## Point defects in crystals that contain silicon: distance to the site's neighbours and change in volume per atom

The table lists the distance to the site's neighbours and change in volume per atom of 12 point defects in crystals that contain silicon, all calculated with SevenNet-l3i5 in SevenNet 0.13.0.

\begin{tabular}{lrrrr}
\hline
crystal & crystal structure & defect & mean distance to neighbours (Å) & change in volume (\%) \\
\hline
SiP2 & Pa-3 & Ge-doped, cell of 24 atoms & 2.51 & 1.4 \\
Si & P6\_3/mmc & P-doped, cell of 36 atoms & 2.39 & -0.1 \\
MgSiO3 & Imm2 & 25\% Al & 1.90 & 3.8 \\
SiC & P6\_3mc & 3.12\% In & 2.14 & 1.7 \\
SiO2 & R32 & Bi-doped, cell of 27 atoms & 2.16 & 3.9 \\
Si3Sn & Cm & 11.1\% Al & 2.51 & -1.0 \\
TiTaW2Si4 & Pmm2 & 12.5\% Zn & 2.85 & 1.5 \\
TaSi2 & P6\_222 & 16.7\% Hf & 2.74 & 1.5 \\
FeCoSi & P-3m1 & 8.33\% Ga, −1.2\% biaxial strain in the (0001) plane & 2.61 & 0.5 \\
Pd2Si & P-62m & 11.1\% Ge & 2.67 & 0.8 \\
Si7Ge & R3 & Bi-doped, cell of 32 atoms & 2.77 & 2.0 \\
HfTi2SiO8 & Pm & 12.5\% F & 2.52 & 8.4 \\
\hline
\end{tabular}

Plot distance to the site's neighbours against change in volume per atom for this set and you get a scatter without an obvious trend. The 3 crystals that contain oxygen have a mean change in volume per atom of 5.4 %. For the others it is 0.9 %. The change in volume per atom spans from Si3Sn with 11.1% Al, at -1.0 %, to HfTi2SiO8 with 12.5% F, at 8.4 %.